Each row below is one of 7 films that contain germanium, with its electron affinity, surface energy, minimum direct gap and ionisation energy as calculated by the unnamed code using r2SCAN.

```
crystal	crystal structure	film	electron affinity (eV)	surface energy (J/m²)	minimum direct gap (eV)	ionisation energy (eV)
CuGeAsSe(11-20)	R3m	7.9 Å	4.8	0.549	0.63	5.15
HgGeS(11-20)	P3m1	5.3 Å	4.2	0.306	1.43	5.56
Sc2GeTe3Se(010)	Imm2	8.7 Å	4.2	0.324	0.80	4.61
MgGeP2(010)	Pna2_1	8.2 Å	4.0	0.694	1.81	5.71
Ga2GeTe(110)	I-42d	8.4 Å	4.0	0.597	1.27	4.85
SiGeN2O(100)	P2_1	4.8 Å	3.8	1.789	3.42	7.11
LiGe2N3(110)	Cmc2_1	4.8 Å	3.0	1.523	2.57	5.54
```

Crystals with a higher surface energy tend to have a smaller electron affinity, though not in every case. An example that goes the other way: the surface energy of CuGeAsSe(11-20) (0.549 J/m²) is higher than that of HgGeS(11-20) (0.306 J/m²), and still CuGeAsSe(11-20) has a larger electron affinity, 4.8 eV compared with 4.2 eV. Among the crystals in the table, SiGeN2O(100) has the highest surface energy at 1.789 J/m², and HgGeS(11-20) has the lowest at 0.306 J/m².